## Calculated band gaps for crystals of space group C2/m

We calculated the band gaps of 12 crystals of space group C2/m. The method was PBEsol. The program was CP2K. The results are collected in the table below. Keep in mind how the structures were prepared. They were relaxed earlier with LDA. Note the mean atomic mass in the table. It depends only on the formula and is not a calculation result. A measured band gap is usually larger than one calculated with PBEsol. Calculations like these cannot tell us whether every one of these crystals can be made. Some of them exist only on paper.

```
crystal    mean atomic mass (u)  band gap (eV)
ScAlO3                       24            4.0
AlGaO3                       29            3.3
AlInO3                       38            2.2
NaCrO2                       27            1.7
LiCrO2                       23            1.4
CrAuO2                       70            0.5
Y6ScInN8                     50            0.4
Y6ScGaN8                     48            0.2
NbAs2                        81            0.0
NiAu3                       162            0.0
Al5In2                       52            0.0
RbKRe4As4                   117            0.0
```

Now split the table into two groups. 6 crystals contain oxygen. Their mean band gap is 2.2 eV. The remaining crystals have a mean band gap of 0.1 eV. Now compare the band gap with the mean atomic mass. Crystals with a larger band gap mostly have a lower mean atomic mass. This is a tendency, not a strict rule.

Here is one exception. The band gap of AlGaO3 is 3.3 eV, and that of LiCrO2 is 1.4 eV. So AlGaO3 has the larger band gap. But the mean atomic mass of AlGaO3 is higher: 29 u, compared with 23 u for LiCrO2. Likewise, CrAuO2 and Y6ScGaN8 do not fit the tendency. The band gap of CrAuO2, 0.5 eV, is larger than the 0.2 eV of Y6ScGaN8. Even so, CrAuO2 has the higher mean atomic mass. Its value is 70 u, while Y6ScGaN8 has 48 u.